### The maximum zone-centre phonon frequency without LO shift, minimum optical phonon frequency and band gap of crystals of space group R3m that contain oxygen from calculation

The calculations used PBEsol as implemented in the unnamed code. They were carried out for 13 crystals of space group R3m that contain oxygen. The table gives the resulting maximum zone-centre phonon frequency without LO shift, minimum optical phonon frequency and band gap. The mean atomic mass depends only on the formula. It is not an output of the calculations.

```
crystal,"max. phonon at Γ, no LO shift (cm⁻¹)",min. optical phonon at Γ (cm⁻¹),mean atomic mass (u),band gap (eV)
ZrHfCO,657.9,160.1,74,0.0
Ga2CO,665.6,112.4,42,0.0
Hf2CO,634.8,75.1,96,0.0
HgO,298.3,16.5,108,0.0
Zn4Se3O,499.2,-43.7,64,0.0
AlCuO2,754.5,57.6,31,0.0
GaCuO2,552.0,67.3,41,0.0
InCuO2,446.3,53.8,53,0.0
Fe3PO7,1019.9,50.0,28,0.2
InGaZnO4,625.8,86.7,45,1.2
SnPbO3,637.5,63.4,75,1.2
KLiNb2O6,913.0,-51.8,33,2.5
ZrHfSn2O6,783.6,61.6,60,2.7
```

ZrHfCO has the highest minimum optical phonon frequency of the table, 160.1 cm⁻¹. KLiNb2O6 has the lowest, −51.8 cm⁻¹. The minimum optical phonon frequencies and the band gaps of these crystals appear unrelated. The mean minimum optical phonon frequency is 115.9 cm⁻¹ for the 3 crystals that contain carbon. For the rest it is 36.1 cm⁻¹. Negative entries in the phonon table stand for imaginary frequencies. An imaginary frequency means that the structure is not stable in this form.